## Computed formation energy, density, minimum direct gap and mean nearest-neighbour distance of crystals that contain lanthanum

Calculations with rSCAN in VASP yield the formation energy, density, minimum direct gap and mean nearest-neighbour distance for 6 crystals that contain lanthanum. These values make up the table. Whether each of these crystals can actually be made is not settled by such calculations. Some are known only on paper.

| crystal | formation energy (eV/atom) | density (g/cm³) | minimum direct gap (eV) | mean nearest-neighbour distance (Å) |
|---|---|---|---|---|
| LaScTa2O8 (P2) | −3.501 | 7.286 | 4.6 | 1.9785 |
| La2SnPbO6 (R-3) | −2.645 | 7.289 | 3.2 | 2.1776 |
| NaLaSn2O6 (Fm-3m) | −2.296 | 6.299 | 2.5 | 2.1801 |
| NaLaHf2O6 (Fm-3m) | −3.531 | 7.567 | 3.3 | 2.2040 |
| NaLaZr2O6 (Fm-3m) | −3.394 | 5.249 | 3.1 | 2.2276 |
| LaLuO3 (P3m1) | −3.825 | 8.369 | 4.9 | 2.2625 |

At 8.369 g/cm³, the density of LaLuO3 is the highest in the table. At the other end stands NaLaZr2O6, with 5.249 g/cm³. Crystals with a higher density tend to have a larger minimum direct gap as well. The tendency does not hold for La2SnPbO6 and LaScTa2O8. Although the density is higher for La2SnPbO6, at 7.289 g/cm³ compared with 7.286 g/cm³, its minimum direct gap of 3.2 eV is smaller than the 4.6 eV of LaScTa2O8. Similar densities need not mean similar minimum direct gaps. For LaScTa2O8 and La2SnPbO6 the density is 7.286 g/cm³ and 7.289 g/cm³, while the minimum direct gap is 4.6 eV and 3.2 eV.